The table lists distance to the site's neighbours and change in volume per atom for 11 indium-doped crystals, calculated with PBEsol in GPAW.

| crystal | crystal structure | defect | mean distance to neighbours (Å) | change in volume (%) |
|---|---|---|---|---|
| Cd3TeSeS | P3m1 | In-doped, cell of 36 atoms | 2.706 | 0.91 |
| Ta6SnPb | Pm-3 | In-doped, cell of 32 atoms | 2.932 | -0.29 |
| Si5Ge7 | P3m1 | In-doped, cell of 36 atoms | 2.545 | 1.56 |
| Si5Ge3 | Cm | In-doped, cell of 32 atoms | 2.537 | 1.74 |
| Al5GaAs6 | P3m1 | In-doped, cell of 48 atoms | 2.583 | 0.83 |
| ZnSe | P6_3mc | In-doped, cell of 36 atoms | 2.676 | 2.45 |
| Sn2PbC3 | P3m1 | In-doped, cell of 24 atoms | 2.222 | 0.29 |
| SiGe11 | Cm | In-doped, cell of 24 atoms | 2.560 | 1.74 |
| PbF2 | Pnma | In-doped, cell of 24 atoms | 2.418 | -1.04 |
| SiGe5 | Imm2 | In-doped, +1% biaxial strain in the (001) plane, cell of 30 atoms | 2.562 | 0.79 |
| Cu2ZnSnSe4 | I-4 | In-doped, cell of 32 atoms | 2.592 | -0.30 |

Of all entries, In-doped Ta6SnPb reaches the largest distance to the site's neighbours (2.932 Å), while In-doped Sn2PbC3 has the smallest (2.222 Å). Sorting by change in volume per atom gives no recognizable pattern in distance to the site's neighbours.